On the maximum zone-centre phonon frequency without LO shift and lattice parameter a of crystals of space group R-3m

Collected below are the maximum zone-centre phonon frequency without LO shift and lattice parameter a of 11 crystals of space group R-3m, obtained from r2SCAN+D3(BJ) calculations carried out with VASP.

| crystal | max. phonon at Γ, no LO shift (cm⁻¹) | a (Å) |
|---|---|---|
| Bi2Te3 | 146.27 | 4.3943 |
| Sb2Te3 | 174.60 | 4.2790 |
| In2Te3 | 154.99 | 4.2706 |
| Cs2O | 279.78 | 4.1795 |
| Bi2S3 | 270.83 | 4.0141 |
| BeTe | 476.38 | 3.9474 |
| CdCl2 | 234.14 | 3.8418 |
| P2Te2Se | 330.80 | 3.8052 |
| ZrS2 | 353.99 | 3.6724 |
| SnS2 | 364.02 | 3.6588 |
| CuO2 | 505.80 | 2.9029 |

- No crystal in the table exceeds CuO2 in maximum zone-centre phonon frequency without LO shift (505.80 cm⁻¹), and none falls below Bi2Te3 (146.27 cm⁻¹).
- Broadly speaking, lattice parameter a and maximum zone-centre phonon frequency without LO shift move in opposite directions: the crystals whose lattice parameter a is larger mostly show a lower maximum zone-centre phonon frequency without LO shift.
- A comparison of Cs2O with CdCl2 runs the other way. With 4.1795 Å against 3.8418 Å, the lattice parameter a of Cs2O is larger, while its maximum zone-centre phonon frequency without LO shift, 279.78 cm⁻¹ against 234.14 cm⁻¹, is higher.
- Another departure concerns BeTe, whose lattice parameter a of 3.9474 Å is larger than the 3.8052 Å of P2Te2Se. Even so, the maximum zone-centre phonon frequency without LO shift of BeTe (476.38 cm⁻¹) is higher than that of P2Te2Se (330.80 cm⁻¹).